This table gives calculated outward shift of the neighbours and defect formation energy for 7 tin vacancies in crystals that contain tin. The calculations used MACE-MPA-0 and were run in MACE 0.3.16.

```
crystal    crystal structure                                                defect  mean outward shift of neighbours (Å)  defect formation energy (eV)
HfGeSn2O8               Immm                          Sn vacancy, cell of 23 atoms                                 0.136                          10.8
Sn3N4                 P6_3/m                          Sn vacancy, cell of 27 atoms                                 0.097                           7.6
Sn3Se2S                P-3m1           Sn vacancy (next to 6 Se), cell of 23 atoms                                 0.085                           0.7
Zr5CuSn3            P6_3/mcm                          Sn vacancy, cell of 35 atoms                                -0.044                           3.6
SiGeSn2                 P3m1  Sn vacancy (next to 1 Ge and 3 Sn), cell of 35 atoms                                -0.425                           0.3
Si7Sn                  P-43m                          Sn vacancy, cell of 31 atoms                                -0.429                           1.9
Ge3Sn                   P3m1            Sn vacancy (site 2 of 2), cell of 31 atoms                                -0.457                           0.2
```

Crystals with a higher defect formation energy generally have a larger outward shift of the neighbours as well. Compared with the Sn vacancy in Sn3Se2S, the Sn vacancy in Zr5CuSn3 has a higher defect formation energy (3.6 eV versus 0.7 eV) but a smaller outward shift of the neighbours (-0.044 Å versus 0.085 Å), contrary to the general pattern. Defect energies here are for neutral defects, with atoms exchanged with the pure elements.